The following entries cover 14 crystals that contain hafnium. Their density and minimum optical phonon frequency are calculated values, obtained with SevenNet-l3i5 in SevenNet. Unlike the other columns, the mean atomic mass comes from the formula rather than from the calculations.

```
crystal     structure  density (g/cm³)  mean atomic mass (u)  min. optical phonon at Γ (cm⁻¹)
Zr2HfAlN4        Pmm2            8.101                    55                           -226.6
Ca2HfTeO6        C2/m            5.862                    48                           -201.5
Zr4HfO10         Immm            6.900                    47                           -155.2
Sr2HfSnO6        I4/m            6.818                    57                            -85.5
HfNbPb2O6        P4mm            9.105                    78                            -62.3
Hf3NbS8         P-4m2            5.996                    74                            -42.1
HfPd4Ge         P-6m2           11.564                   113                            -37.6
Hf3SnS8         P-4m2            5.992                    76                            -28.5
Hf4AlGeC2       P-6m2           10.546                   105                             45.2
Ba3HfPb2O9     P4/mmm            7.989                    77                             48.3
HfAl4C4         P-3m1            5.216                    37                             63.9
HfTi4V2N7         R3m            7.012                    41                             69.4
ZrHfCrN3         P3m1            9.302                    61                             95.7
Hf3CN2           Immm           13.307                    96                            110.8
```

In this table the highest density belongs to Hf3CN2 (13.307 g/cm³) and the lowest to HfAl4C4 (5.216 g/cm³). A higher density generally goes with a higher mean atomic mass in this table, with some exceptions. Compared with Hf3SnS8, Zr2HfAlN4 has the higher density (8.101 g/cm³ against 5.992 g/cm³) and yet the lower mean atomic mass (55 u against 76 u). The lower density of Hf3SnS8 compared with Zr2HfAlN4, despite its heavier atoms, follows from its larger volume per atom: 21.030 Å³ as opposed to 11.375 Å³. Since density is mean atomic mass over volume per atom, the extra volume more than offsets the greater mass.

In the table of phonon frequencies, a negative value denotes an imaginary frequency, which indicates that the structure is not stable in this form.